We have now completed PET-MAD-S 1.6 calculations in UPET for 9 niobium-doped crystals, and the table below gives the resulting substitution energy, change in volume per atom and distance to the site's neighbours for each of them.

\begin{tabular}{lrrrrr}
\hline
crystal & crystal structure & defect & substitution energy (eV) & change in volume (\%) & mean distance to neighbours (Å) \\
\hline
W & bcc & Nb-doped, cell of 32 atoms & -0.19 & 0.4 & 2.76 \\
TiTa3C3 & R3m & Nb-doped, cell of 28 atoms & 0.03 & 0.2 & 2.25 \\
Hf2TiN3 & I4/mmm & Nb-doped, cell of 30 atoms & 1.31 & -0.4 & 2.26 \\
TiCuSb & P6\_3/mmc & Nb-doped, cell of 36 atoms & 0.75 & 0.2 & 2.96 \\
ZrTaC2 & R-3m & Nb-doped, cell of 28 atoms & 0.10 & 0.0 & 2.27 \\
Zr4CN3 & R-3m & Nb-doped, cell of 32 atoms & 1.23 & -0.8 & 2.30 \\
WMo3C4 & Imm2 & Nb-doped, cell of 32 atoms & -0.35 & 0.8 & 2.25 \\
ScIr2 & cubic Laves & Nb-doped, cell of 24 atoms & 1.60 & -0.4 & 3.06 \\
TaMo & CsCl type & Nb-doped, cell of 32 atoms & 0.23 & 0.0 & 2.79 \\
\hline
\end{tabular}

The substitution energy ranges from -0.35 eV for Nb-doped WMo3C4 up to 1.60 eV for Nb-doped ScIr2. In most cases, the crystals whose change in volume per atom is larger are those whose substitution energy is lower. Against this trend, Nb-doped TiCuSb combines a larger change in volume per atom than Nb-doped ZrTaC2 (0.2 % versus 0.0 %) with a substitution energy that is higher (0.75 eV versus 0.10 eV). All defects considered here are neutral, with energies given for atoms exchanged with the pure elements.